Table of mean nearest-neighbour distance, band gap and density for crystals that contain hafnium

Listed are 10 crystals that contain hafnium and their mean nearest-neighbour distance, band gap and density. The calculations used PBE and were carried out in VASP 6.6.1. Unlike the other columns, the mean atomic mass needs no calculation. The formula fixes it.

```
crystal             mean nearest-neighbour distance (Å)  mean atomic mass (u)  band gap (eV)  density (g/cm³)
HfSiO4 (P2_1/m)                                  1.7454                  45.1           4.67              6.8
MgHfTiPbO6 (R3m)                                 2.0100                  55.4           2.70              6.9
Hf3TiO8 (P4/mmm)                                 2.1673                  59.3           1.41              9.3
Hf2SiPbO8 (I-4m2)                                1.8934                  60.0           1.96              7.9
HfTiCN (P4/mmm)                                  2.2168                  63.1           0.00              9.5
Ba2Hf2H3N3 (P-4m2)                               2.2713                  67.7           1.36              7.4
Hf3Ti2N5 (C2/m)                                  2.1826                  70.1           0.00             10.6
Hf4AlN3 (P6_3/mmc)                               2.3338                  97.9           0.00             11.8
HfTa6SiC4 (P-6m2)                                2.3205                 111.7           0.00             13.5
Hf2NiRu (Cmmm)                                   2.7458                 129.2           0.00             12.9
```

Where the density is higher, the band gap is mostly smaller. Compare Hf3TiO8 with Ba2Hf2H3N3. With 9.3 g/cm³ against 7.4 g/cm³, Hf3TiO8 has the higher density. Its band gap, however, is larger, at 1.41 eV against 1.36 eV.

Volumes calculated with PBE tend to be slightly larger than measured ones. Densities therefore come out slightly too low.